## Data set of point defects in crystals that contain magnesium: gap between filled and empty levels and change in volume per atom

The gap between filled and empty levels and change in volume per atom listed here for 12 point defects in crystals that contain magnesium are calculated values. We obtained them with HSE06 in VASP.

\begin{tabular}{lrrrr}
\hline
crystal & crystal structure & defect & gap between filled and empty levels (eV) & change in volume (\%) \\
\hline
MgCu2GeTe4 & I-42m & 5\% As & 0.0 & -1.74 \\
MgHgTe2 & I-42d & Cl-doped, cell of 40 atoms & 0.0 & 1.14 \\
Mg3BN3 & P4/mmm & P-doped, cell of 56 atoms & 0.7 & 3.71 \\
Mg2PN3 & Cmc2\_1 & 25\% As & 4.8 & 2.84 \\
Mg2C & antifluorite & 6.25\% Se & 0.8 & 5.17 \\
MgTe & R3m & Se-doped, cell of 42 atoms & 3.3 & -1.19 \\
MgZnSe2 & Cm & Al-doped, +0.8\% biaxial strain in the (10-10) plane, cell of 32 atoms & 0.0 & 1.05 \\
Mg2AlAgS4 & I-42m & Fe-doped, cell of 64 atoms & 3.3 & -0.29 \\
Ba2MgAs2 & Cmc2\_1 & Sr-doped, cell of 30 atoms & 1.5 & -0.93 \\
Mg2AlAgTe4 & I-42m & Sb-doped, cell of 40 atoms & 1.0 & 0.12 \\
Mg2Si2AsP3 & C2 & Bi-doped, cell of 64 atoms & 1.8 & 0.97 \\
MgGeO3 & R-3 & 16.7\% S & 4.5 & 21.20 \\
\hline
\end{tabular}

The gap between filled and empty levels and the change in volume per atom do not follow each other in any clear way here.